Calculated lattice parameter c, density, formation energy and lattice parameter b for crystals of space group Ccce

Below are lattice parameter c, density, formation energy and lattice parameter b for 11 crystals of space group Ccce. Every value comes from PBEsol calculations done in the unnamed code.

```
crystal,c (Å),density (g/cm³),formation energy (eV/atom),b (Å)
PtSn4,6.4214,9.492,-0.34,11.3609
AuGe4,5.8947,8.673,0.09,10.5787
PdSi4,5.5799,4.838,-0.10,9.6226
Al4Co,5.4559,3.428,-0.07,10.8806
Al4Au,5.6060,5.650,-0.13,11.5812
AuSn4,6.5232,8.959,-0.13,11.7644
PdSn4,6.4096,8.195,-0.30,11.4339
CuSi4,5.4187,4.096,0.18,9.7192
NiSn4,6.2377,7.983,-0.16,11.3910
ZnAl4,5.5154,3.299,0.13,11.2356
In4Ni,6.0677,7.845,-0.05,11.8446
```

Crystals with a higher formation energy tend to have a smaller lattice parameter c, though not in every case. An exception is AuGe4 against PdSi4. Its formation energy is higher (0.09 eV/atom against -0.10 eV/atom), yet its lattice parameter c is larger (5.8947 Å against 5.5799 Å). Mean formation energy: -0.23 eV/atom for the 4 crystals that contain tin, 0.01 eV/atom for all others. Looking down the formation energy column, the values run from -0.34 eV/atom for PtSn4 to 0.18 eV/atom for CuSi4.